Below are 9 crystals that contain nitrogen. For each one, unnamed-code calculations at the LDA level give the bulk modulus, elastic constant C11 and density shown.

| crystal | bulk modulus (GPa) | C11 (GPa) | density (g/cm³) |
|---|---|---|---|
| NaNO3 (R-3c) | 39.69 | 83.4 | 2.511 |
| AgNO3 (R-3c) | 61.24 | 96.7 | 4.770 |
| In4SbN3 (P-43m) | 101.74 | 126.8 | 6.877 |
| LiNO3 (R-3c) | 57.11 | 131.4 | 2.629 |
| In4PN3 (P-43m) | 118.44 | 154.7 | 6.429 |
| Ga4PN3 (P-43m) | 157.21 | 230.5 | 5.634 |
| Al4PN3 (P-43m) | 162.63 | 234.2 | 3.048 |
| MgSnN2 (R3m) | 129.91 | 240.6 | 5.194 |
| Ta2VN3 (R32) | 376.41 | 670.2 | 12.906 |

Sort the table by bulk modulus, and the elastic constant C11 mostly increases along with it. AgNO3 and LiNO3 go against the tendency. The bulk modulus of AgNO3 is higher (61.24 GPa, compared with 57.11 GPa), and still its elastic constant C11 is lower: 96.7 GPa compared with 131.4 GPa. The elastic constant C11 ranges from 83.4 GPa for NaNO3 up to 670.2 GPa for Ta2VN3.

LDA usually gives volumes slightly smaller than measured ones, and so densities that are slightly too high.